We look at the density and lattice parameter c of 10 crystals of space group Pmmm that contain fluorine. The numbers are calculated, not measured. The method is SevenNet-0, and the program is SevenNet 0.13.0.

```json
[
  {"crystal": "Ba3HfF10", "density (g/cm³)": 5.8, "c (Å)": 7.9455},
  {"crystal": "NaZnHF2", "density (g/cm³)": 3.7, "c (Å)": 5.8798},
  {"crystal": "HfPb3F10", "density (g/cm³)": 8.2, "c (Å)": 7.6617},
  {"crystal": "Ti2NClF2", "density (g/cm³)": 3.7, "c (Å)": 6.7934},
  {"crystal": "HfGe3F10", "density (g/cm³)": 5.6, "c (Å)": 7.3545},
  {"crystal": "Ti2INF2", "density (g/cm³)": 4.8, "c (Å)": 7.6063},
  {"crystal": "HfSn3F10", "density (g/cm³)": 6.2, "c (Å)": 7.5297},
  {"crystal": "Sr3HfF10", "density (g/cm³)": 5.4, "c (Å)": 7.6005},
  {"crystal": "Ti2BrNF2", "density (g/cm³)": 4.3, "c (Å)": 7.1184},
  {"crystal": "Ti2Pb2P3F3", "density (g/cm³)": 6.2, "c (Å)": 8.8853}
]
```

In HfGe3F10 5.6 g/cm³, HfSn3F10 6.2 g/cm³, HfPb3F10 8.2 g/cm³, one element moves down its group. At each step the density increases. Crystals with a higher density mostly have a larger lattice parameter c as well. This is a tendency, not a strict rule. HfGe3F10 and Ti2INF2 do not fit the tendency. HfGe3F10 has a higher density (5.6 g/cm³, against 4.8 g/cm³ for Ti2INF2). Its lattice parameter c is smaller all the same (7.3545 Å, against 7.6063 Å). Split the table into two groups. The 5 crystals that contain hafnium average 6.2 g/cm³ in density. The rest average 4.5 g/cm³.